The table lists the formation energy, density and volume per atom of 8 crystals of space group Cm, calculated with PBE+D3(BJ) in the unnamed code. The mean atomic mass is given by the composition and needs no calculation.

| crystal | formation energy (eV/atom) | density (g/cm³) | volume per atom (Å³) | mean atomic mass (u) |
|---|---|---|---|---|
| HfTeSe | -1.058 | 7.9 | 26.9 | 128 |
| TaNbWSe4S2 | -0.872 | 7.8 | 19.9 | 93 |
| Nb2W3Se5S5 | -0.860 | 7.5 | 19.1 | 86 |
| W2MoSeS5 | -0.913 | 7.3 | 17.8 | 78 |
| VW2Se2S4 | -0.833 | 7.3 | 17.9 | 78 |
| Bi2Sb4Te9 | -0.159 | 7.1 | 32.2 | 137 |
| MoSeS | -0.846 | 6.2 | 18.5 | 69 |
| GeSn2Se5S | -0.312 | 5.7 | 24.0 | 82 |

The values of density span from 7.9 g/cm³ for HfTeSe down to 5.7 g/cm³ for GeSn2Se5S. A higher density mostly goes with a lower formation energy in this table. Nb2W3Se5S5 has a higher density than W2MoSeS5, 7.5 g/cm³ against 7.3 g/cm³. Its formation energy is nevertheless higher, -0.860 eV/atom against -0.913 eV/atom. Calculations of this kind do not show whether all of these crystals can be made. Some of them exist only on paper.